## Values of net spin moment per atom and volume per atom for crystals that contain cobalt

This table contains calculated net spin moment per atom and volume per atom for 11 crystals that contain cobalt. Method: PBE. Code: VASP 6.6.1. Unlike the other columns, the mean atomic mass requires no calculation beyond the formula.

```
crystal	structure	mean atomic mass (u)	net moment per atom (μB)	volume per atom (Å³)
Fe6Co5Ni	Cmmm	57	2.171	11.49
Ti2TaNbCo12	I4/mmm	67	0.541	11.87
Nb2VCo9	P6_3mc	64	0.515	12.09
Fe2Co2NiPt	P4mm	81	1.667	12.13
CoRu4	R-3m	93	0.284	13.33
YCo6Ge6	Cmcm	68	0.000	13.59
Fe2Co3Au3	Pmmm	110	1.363	13.88
Ca2Nb3Co8Ni6	R-3m	62	0.465	14.20
Li4TlCo	Fmmm	49	0.224	17.02
SrCoNiAs2	I-4m2	71	0.242	18.52
Lu2CoGe4	Cmcm	100	0.000	18.75
```

The table shows a broad inverse relation between volume per atom and net spin moment per atom: a larger volume per atom usually accompanies a smaller net spin moment per atom. An exception is SrCoNiAs2: its volume per atom is larger than that of YCo6Ge6 (18.52 Å³ against 13.59 Å³), yet its net spin moment per atom is larger (0.242 μB against 0.000 μB). Comparison of Fe2Co2NiPt with Ti2TaNbCo12 gives a further exception. For volume per atom, Fe2Co2NiPt gives 12.13 Å³ and Ti2TaNbCo12 gives 11.87 Å³, so Fe2Co2NiPt has the larger volume per atom. For net spin moment per atom, Fe2Co2NiPt gives 1.667 μB and Ti2TaNbCo12 gives 0.541 μB, so the net spin moment per atom of Fe2Co2NiPt is larger.